Mean nearest-neighbour distance, Debye temperature and entropy at 298 K across elemental crystals

The table below lists 11 elemental crystals with their mean nearest-neighbour distance, Debye temperature and entropy at 298 K, all calculated with PET-OMAD-S in UPET 0.3.1.

| crystal | mean nearest-neighbour distance (Å) | elastic Debye temperature (K) | entropy at 298 K (J/(K·mol of atoms)) |
|---|---|---|---|
| Sr (fcc) | 4.189 | 134 | 54 |
| Ca (fcc) | 3.855 | 218 | 42 |
| Hf (hcp) | 3.094 | 217 | 46 |
| Ti (hcp) | 2.839 | 412 | 30 |
| Tc (hcp) | 2.688 | 414 | 32 |
| Ru (fcc) | 2.664 | 562 | 30 |
| Rh (R-3m) | 2.664 | 486 | 30 |
| Mn (fcc) | 2.447 | 463 | 30 |
| Si (Cmcm) | 2.340 | 533 | 21 |
| Be (hcp) | 2.202 | 1370 | 9 |
| C (P6_3/mmc) | 1.535 | 2152 | 3 |

There is a tendency for the mean nearest-neighbour distance to be larger where the entropy at 298 K is higher. Compare Hf with Ca: at 46 J/(K·mol of atoms) against 42 J/(K·mol of atoms), the entropy at 298 K of Hf is higher, while its mean nearest-neighbour distance of 3.094 Å is smaller than the 3.855 Å of Ca. Sr has the largest mean nearest-neighbour distance in the table at 4.189 Å, and C the smallest mean nearest-neighbour distance at 1.535 Å.